Below are r2SCAN+rVV10 results for 10 crystals of two elements. The calculations were run in VASP and give the Young's modulus and band gap of each crystal.

```
crystal	Young's modulus (GPa)	band gap (eV)
NaF (rock salt)	106.50	7.409
CO2 (P4_2/mnm)	15.93	7.086
NaF (P6_3/mmc)	41.28	6.303
ScN (zinc blende)	126.80	2.782
InP (zinc blende)	87.64	1.069
BP (R3m)	115.73	0.998
NiO (rock salt)	263.57	0.705
WS2 (Pa-3)	171.19	0.000
GeSe (rock salt)	118.59	0.000
NbRu3 (Cu3Au type)	361.67	0.000
```

The band gap generally decreases with increasing Young's modulus. This holds for most, though not necessarily all, of the crystals. NaF (rock salt) and NaF (P6_3/mmc) run against this trend. NaF (rock salt) has the higher Young's modulus (106.50 GPa against 41.28 GPa). Yet its band gap is larger, at 7.409 eV against 6.303 eV.

The tendency also fails for ScN compared with BP. The Young's modulus is 126.80 GPa for ScN and 115.73 GPa for BP, so ScN has the higher Young's modulus. The band gap is 2.782 eV for ScN and 0.998 eV for BP, so that of ScN is larger. The Young's modulus of NbRu3 is the highest in this set, at 361.67 GPa. At the other end, CO2 has a Young's modulus of 15.93 GPa.